## Density of states near the Fermi level, formation energy and maximum atomic spin moment for a set of crystals of space group P-6

This table holds calculated density of states near the Fermi level, formation energy and maximum atomic spin moment for 7 crystals of space group P-6. The method is PBEsol, the program Quantum ESPRESSO.

```
crystal	DOS within 0.2 eV of the Fermi level (states/eV per atom)	formation energy (eV/atom)	max. spin moment of an atom (μB)
Mn3Co3AsP2	0.57	-0.5396	2.6
TaCo6SiGe	1.09	-0.1359	0.7
Mn3Ni3AsP2	0.63	-0.5002	2.3
Ta2CrN3	0.37	-0.9613	1.2
TaCrWN3	0.46	-0.6330	1.8
Mn3Ru3AsP2	0.62	-0.4108	3.3
Mn3Pd3AsP2	0.72	-0.3318	3.3
```

In most cases, the crystals with the higher formation energy also have the higher density of states near the Fermi level. Against this tendency, Mn3Ru3AsP2 has a higher formation energy than Mn3Ni3AsP2 (-0.4108 eV/atom against -0.5002 eV/atom) and yet a lower density of states near the Fermi level (0.62 states/eV per atom against 0.63 states/eV per atom). Of all entries, TaCo6SiGe has the highest formation energy (-0.1359 eV/atom) and Ta2CrN3 the lowest (-0.9613 eV/atom).